Calculated density and mean nearest-neighbour distance of crystals that contain lead

I calculated the density and mean nearest-neighbour distance of 14 crystals that contain lead with PET-OMAD-S, using UPET, and collect the results in the table below. Unlike the other columns, the mean atomic mass is not a result of the calculations but is fixed by the formula.

| crystal | structure | density (g/cm³) | mean atomic mass (u) | mean nearest-neighbour distance (Å) |
|---|---|---|---|---|
| CaPbS2 | R-3m | 5.335 | 77.85 | 2.86 |
| Si3Ge4Sn8Pb | P3m1 | 5.504 | 95.73 | 2.59 |
| Sn4PbTe5 | I4/mmm | 6.961 | 132.00 | 3.14 |
| SnPbTe2 | P4/nmm | 7.479 | 145.28 | 3.15 |
| GePb3Se4 | P4/mmm | 7.801 | 126.26 | 2.92 |
| PbTiO3 | Amm2 | 8.146 | 60.61 | 1.98 |
| GePbC | P3m1 | 8.417 | 97.28 | 2.22 |
| PbC3 | P-4m2 | 8.620 | 60.81 | 1.86 |
| Pb3C | Pm | 9.116 | 158.40 | 2.49 |
| SnPbO3 | cubic perovskite | 9.184 | 74.78 | 2.21 |
| BaPb3 | Cu3Au type | 9.850 | 189.73 | 3.56 |
| LaAgPb5 | P4/mmm | 10.502 | 183.25 | 3.13 |
| SnPb3 | Cu3Au type | 10.559 | 185.08 | 3.45 |
| YPd2Pb | Heusler | 10.847 | 127.24 | 2.94 |

Of the crystals in the table, BaPb3 has the largest mean nearest-neighbour distance, 3.56 Å, and PbC3 has the smallest, 1.86 Å. I observe a general tendency for the mean nearest-neighbour distance to be larger in crystals whose mean atomic mass is higher, with some exceptions. This does not hold for Pb3C and GePb3Se4. Although Pb3C has the higher mean atomic mass (158.40 u against 126.26 u), its mean nearest-neighbour distance (2.49 Å) is smaller than that of GePb3Se4 (2.92 Å).